**Calculated work function and density of states near the Fermi level for films that contain palladium**

This table covers 6 films that contain palladium. It shows work function and density of states near the Fermi level. Each value is an r2SCAN+SOC result from the unnamed code. Before these calculations, the crystal structures had been relaxed with another method, PBEsol.

```
crystal          crystal structure                    film  work function (eV)  DOS within 0.2 eV of the Fermi level (states/eV per atom)
AuPd2P(010)                      –  7 Å, Au at the surface               5.021                                                      0.352
Ni2PdSi3(001)                    –  8 Å, Pd at the surface               4.658                                                      0.393
Pd3P(010)                        –  7 Å, Pd at the surface               4.652                                                      0.339
GaPd2Sb(100)                     –  7 Å, Sb at the surface               4.641                                                      0.424
ZnPdRuPb(110)                 P4mm                   9.1 Å               4.383                                                      0.491
Ga2Pd4BiSb(100)                  –  7 Å, Bi at the surface               4.341                                                      0.406
```

Density of states near the Fermi level and work function tend to move in opposite directions. Where the density of states near the Fermi level is higher, the work function is mostly smaller. One exception is AuPd2P(010) compared with Pd3P(010). The density of states near the Fermi level of AuPd2P(010) is higher (0.352 states/eV per atom against 0.339 states/eV per atom). Its work function, 5.021 eV, is still larger than the 4.652 eV of Pd3P(010). The largest work function belongs to AuPd2P(010) (5.021 eV). The smallest work function belongs to Ga2Pd4BiSb(100) (4.341 eV).